The table below lists the density and maximum zone-centre phonon frequency without LO shift of 12 crystals that contain yttrium, as calculated with r2SCAN in GPAW 26.7.0.

```
crystal             density (g/cm³)  max. phonon at Γ, no LO shift (cm⁻¹)
YH2 (fluorite)                4.308                                  1131
Y4As2S3 (P-6m2)               4.348                                   376
Cs2LiYCl6 (Fm-3m)             3.312                                   283
Y2ZnSe4 (spinel)              4.954                                   241
YGa3 (Cu3Au type)             6.492                                   212
YSn2 (cubic Laves)            6.663                                   177
YIn3 (Cu3Au type)             7.367                                   167
YIr (CsCl type)              11.719                                   147
YAg (Cmcm)                    6.646                                   147
YRh (CsCl type)               7.953                                   146
YIn (CsCl type)               6.432                                   131
YHg (CsCl type)               9.412                                   100
```

Of all entries, the maximum zone-centre phonon frequency without LO shift is highest for YH2 and lowest for YHg, the values being 1131 cm⁻¹ and 100 cm⁻¹ respectively. The density and the maximum zone-centre phonon frequency without LO shift tend to move in opposite directions: where the density is higher, the maximum zone-centre phonon frequency without LO shift is mostly lower. The tendency does not hold for YIn3 and YIn. With a density of 7.367 g/cm³, YIn3 exceeds YIn (6.432 g/cm³) in this respect, but its maximum zone-centre phonon frequency without LO shift of 167 cm⁻¹ is higher than that of YIn, which is 131 cm⁻¹.